Here we collect 8 point defects in crystals that contain selenium and list their defect formation energy, density of states near the Fermi level and maximum shift of a host atom. All values were calculated with PBEsol, using VASP 6.6.1.

| crystal | crystal structure | defect | defect formation energy (eV) | DOS within 0.4 eV of the Fermi level (states/eV per atom) | max. shift of a host atom (Å) |
|---|---|---|---|---|---|
| MgPbSeC | R3m | C-on-Se antisite, cell of 28 atoms | 3.62 | 0.38 | 0.495 |
| Cu6SeS5 | P3m1 | S vacancy (site 2 of 5), cell of 35 atoms | 1.77 | 0.38 | 1.766 |
| Nb4GaSe8 | F-43m | Ga interstitial, cell of 27 atoms | 1.46 | 0.40 | 0.293 |
| PtTeSe | P3m1 | Pt-on-Te antisite, cell of 27 atoms | 1.43 | 0.32 | 0.249 |
| GaIn2Te2Se | P3m1 | Se vacancy, cell of 23 atoms | 1.40 | 0.36 | 1.467 |
| PdSbSe | P2_13 | Pd-on-Se antisite, cell of 24 atoms | 1.33 | 0.43 | 0.483 |
| ZrTiSeC | R3m | Ti-on-Zr antisite, cell of 28 atoms | 0.37 | 0.40 | 0.075 |
| NiTeSe | P3m1 | Se-on-Te antisite, cell of 27 atoms | -0.03 | 0.48 | 0.056 |

Of all the crystals listed, the C-on-Se antisite in MgPbSeC has the highest defect formation energy (3.62 eV) and the Se-on-Te antisite in NiTeSe the lowest (-0.03 eV). In most cases, going to a crystal with a larger maximum shift of a host atom also brings a higher defect formation energy.

A counterexample is the Se vacancy in GaIn2Te2Se, which has a larger maximum shift of a host atom than the Ga interstitial in Nb4GaSe8 (1.467 Å against 0.293 Å) and still a defect formation energy that is lower (1.40 eV against 1.46 eV). Look also at the Pd-on-Se antisite in PdSbSe and the Pt-on-Te antisite in PtTeSe. The maximum shift of a host atom is larger for the Pd-on-Se antisite in PdSbSe, with 0.483 Å against 0.249 Å for the Pt-on-Te antisite in PtTeSe. The defect formation energy of the Pd-on-Se antisite in PdSbSe, however, is lower: 1.33 eV for the Pd-on-Se antisite in PdSbSe against 1.43 eV for the Pt-on-Te antisite in PtTeSe.